For 16 crystals of space group Imma we calculated the maximum atomic spin moment, lattice parameter a and formation energy with PBE+U in VASP 6.6.1, and the results are in the table below. Unlike the other columns, the mean atomic mass needs no calculation beyond the formula.

| crystal | max. spin moment of an atom (μB) | a (Å) | mean atomic mass (u) | formation energy (eV/atom) |
|---|---|---|---|---|
| Y2MnSbO7 | 3.91 | 7.122 | 42.4 | -2.961 |
| V2Cu2PtO7 | 0.00 | 6.436 | 44.7 | -1.589 |
| Na2FeCoF7 | 4.41 | 7.335 | 26.7 | -2.739 |
| CsCaMnF6 | 3.81 | 7.882 | 38.0 | -3.375 |
| VTlAg2F7 | 1.37 | 7.633 | 54.9 | -2.202 |
| ZnNiSnO4 | 1.78 | 6.066 | 43.8 | -1.793 |
| KNi3F7 | 1.85 | 6.989 | 31.7 | -2.417 |
| RbCdCoF5 | 2.78 | 6.413 | 44.0 | -2.477 |
| KMn2F5 | 4.66 | 6.344 | 30.5 | -2.872 |
| CsCrFeF6 | 3.78 | 7.436 | 39.4 | -2.976 |
| NaTiNiO4 | 1.42 | 5.952 | 27.6 | -2.234 |
| LiCrSnO4 | 2.97 | 6.046 | 34.5 | -2.280 |
| Co2OF3 | 3.05 | 6.253 | 31.8 | -2.022 |
| YMn2BiO7 | 3.23 | 7.140 | 47.3 | -2.322 |
| KMn2CdF7 | 4.67 | 7.551 | 35.9 | -2.847 |
| VTlFeF6 | 3.78 | 7.308 | 47.2 | -2.783 |

- On the whole, the maximum atomic spin moment and the formation energy move in opposite directions: a larger maximum atomic spin moment tends to come with a lower formation energy.
- The trend breaks for KMn2CdF7 and CsCaMnF6. KMn2CdF7 has a maximum atomic spin moment of 4.67 μB and CsCaMnF6 one of 3.81 μB, yet the formation energy is -2.847 eV/atom for KMn2CdF7 and -3.375 eV/atom for CsCaMnF6, so higher for KMn2CdF7.
- Looking at the 7 crystals that contain oxygen, their formation energy averages -2.172 eV/atom. The other crystals average -2.743 eV/atom.